The table below lists 9 point defects in crystals that contain ruthenium with their substitution energy, change in volume per atom and distance to the site's neighbours. All values were calculated with HSE06 in the unnamed plane-wave code.

| crystal | crystal structure | defect | substitution energy (eV) | change in volume (%) | mean distance to neighbours (Å) |
|---|---|---|---|---|---|
| Mg3Sc2Ru | P4/mmm | Ca-doped, cell of 54 atoms | 0.211 | 1.66 | 3.271 |
| Mg2Ga3Ru | R-3m | Al-doped, cell of 24 atoms | -0.095 | -0.03 | 2.819 |
| MnRu2Sb | Heusler | Co-doped, cell of 32 atoms | 0.391 | -0.44 | 2.668 |
| Ru | hcp | Ir-doped, cell of 36 atoms | -0.222 | 0.15 | 2.663 |
| NbAlRu2 | Heusler | Co-doped, cell of 32 atoms | 2.093 | -0.75 | 2.633 |
| Al2Ru | Fddd | Mn-doped, cell of 48 atoms | 4.136 | -0.34 | 2.592 |
| RuSi | CsCl type | Mn-doped, cell of 32 atoms | 2.252 | -1.00 | 2.437 |
| Ru2B3 | P6_3/mmc | Al-doped, cell of 40 atoms | 1.487 | 2.44 | 2.310 |
| Sr2RuO4 | I4/mmm | P-doped, cell of 35 atoms | 5.198 | 4.12 | 2.071 |

Looking at the substitution energy column, the values range from -0.222 eV for Ir-doped Ru up to 5.198 eV for P-doped Sr2RuO4. The distance to the site's neighbours and the substitution energy tend to move in opposite directions: where the distance to the site's neighbours is larger, the substitution energy is usually lower. An exception: Ca-doped Mg3Sc2Ru has a distance to the site's neighbours of 3.271 Å and Ir-doped Ru one of 2.663 Å, so the distance to the site's neighbours of Ca-doped Mg3Sc2Ru is larger. Even so, the substitution energy of Ca-doped Mg3Sc2Ru (0.211 eV) is higher than that of Ir-doped Ru (-0.222 eV). Compare Ir-doped Ru and Co-doped NbAlRu2: with a distance to the site's neighbours of 2.663 Å and 2.633 Å, they are very close, yet the substitution energy is -0.222 eV for one and 2.093 eV for the other. These are neutral defects. Their energies are calculated for atoms exchanged with the pure elements.